### Calculated change in volume per atom and distance to the site's neighbours of point defects in crystals that contain bismuth

For 17 point defects in crystals that contain bismuth, the change in volume per atom and distance to the site's neighbours given below were calculated with PBE using VASP 6.6.1.

\begin{tabular}{lrrrr}
\hline
crystal & crystal structure & defect & change in volume (\%) & mean distance to neighbours (Å) \\
\hline
LaScAlBiO6 & R3 & Zn-doped, cell of 40 atoms & 1.35 & 2.103 \\
LaBi2BrO4 & P4/mmm & 25\% Sn & -1.57 & 2.176 \\
BiSbO4 & C2/c & 25\% Pb & 1.53 & 2.305 \\
Ga4BiSb3 & P-4m2 & P-doped, cell of 32 atoms & -2.18 & 2.474 \\
RuBiO3 & R3c & Cd-doped, cell of 30 atoms & -0.41 & 2.513 \\
K2AgBi & Cmcm & 12.5\% Ge & -1.12 & 2.579 \\
AlGa3Bi2As2 & Pm & 16.7\% Si & 0.32 & 2.629 \\
Ga2BiSb & I-42d & Sn-doped, cell of 32 atoms & -0.72 & 2.671 \\
GaBi & zinc blende & 25\% Se & -3.41 & 2.689 \\
GaInBiAs & Pmm2 & 25\% Sn & 1.42 & 2.856 \\
PtBi2 & P31m & Pd-doped, cell of 27 atoms & -0.26 & 2.886 \\
Ca3Ag3BiP2 & P-6 & Si-doped, cell of 27 atoms & 0.63 & 2.930 \\
BaMg2Bi2 & P-3m1 & 25\% In, +1.5\% biaxial strain in the (0001) plane & -0.39 & 3.010 \\
Bi & R-3m & 3.12\% Pb & 0.04 & 3.149 \\
La4Bi3 & I-43d & 8.33\% Mg & 0.13 & 3.481 \\
Ca4Ag2PbBi & R-3m & Au-doped, cell of 32 atoms & -0.23 & 3.517 \\
RbBi2 & cubic Laves & K-doped, cell of 24 atoms & -0.39 & 4.043 \\
\hline
\end{tabular}

- K-doped RbBi2 shows the largest distance to the site's neighbours in the table (4.043 Å), while Zn-doped LaScAlBiO6 shows the smallest distance to the site's neighbours (2.103 Å).
- The table shows no clear relation between the change in volume per atom and the distance to the site's neighbours.
- The 4 crystals that contain oxygen have a mean distance to the site's neighbours of 2.274 Å. For the others, the mean is 2.993 Å.